## Point defects in crystals that contain oxygen: gap between filled and empty levels and defect formation energy

The table lists gap between filled and empty levels and defect formation energy for 16 point defects in crystals that contain oxygen, calculated with PBE in CP2K.

```
crystal    crystal structure                                               defect  gap between filled and empty levels (eV)  defect formation energy (eV)
MnO                     R-3m                         Mn vacancy, cell of 27 atoms                                       0.0                          -2.2
Cu2O                   Pn-3m                         Cu vacancy, cell of 23 atoms                                       0.0                          -0.1
ZrO2                    Pbcn                          O vacancy, cell of 23 atoms                                       1.1                           1.3
NaCuO                 I4/mmm                    Cu interstitial, cell of 37 atoms                                       0.0                           1.5
TaNbO5                  Pmm2                    Cu interstitial, cell of 29 atoms                                       0.0                           1.6
MgZn4O5                   Cm            O vacancy (site 2 of 5), cell of 29 atoms                                       1.7                           4.5
ScGa3O6                   Cm  O vacancy (next to 2 Ga and 1 Sc), cell of 29 atoms                                       1.7                           4.6
Mg3Zn2O5                C2/m  O vacancy (next to 3 Mg and 3 Zn), cell of 29 atoms                                       2.3                           4.8
YNbO4                   P2_1            O vacancy (site 1 of 4), cell of 23 atoms                                       0.2                           5.2
ZrTi3O8                   P1            O vacancy (site 8 of 8), cell of 23 atoms                                       0.3                           5.2
Ti2N2O                Cmc2_1                          O vacancy, cell of 29 atoms                                       0.2                           6.0
CaSc2CO2              I4/mmm                          O vacancy, cell of 29 atoms                                       0.6                           6.2
Al2O3                   C2/m            O vacancy (site 1 of 3), cell of 29 atoms                                       3.3                           6.4
Mg3ZnO4                Pm-3m           O vacancy (next to 6 Mg), cell of 31 atoms                                       1.6                           6.5
HfSiO4              I4_1/amd                  Si-on-Hf antisite, cell of 36 atoms                                       3.1                           7.4
Zr2HfTiO8                I-4           Zr vacancy (4-fold site), cell of 23 atoms                                       3.0                          13.8
```

The defect formation energy ranges from -2.2 eV for the Mn vacancy in MnO to 13.8 eV for the Zr vacancy in Zr2HfTiO8. A larger gap between filled and empty levels tends to go with a higher defect formation energy, with some exceptions. Compared with the O vacancy in Ti2N2O, the O vacancy in MgZn4O5 has the larger gap between filled and empty levels (1.7 eV against 0.2 eV), yet its defect formation energy of 4.5 eV is lower than the 6.0 eV of the O vacancy in Ti2N2O.

The energies given are for neutral defects, taking the pure elements as the source and sink of atoms.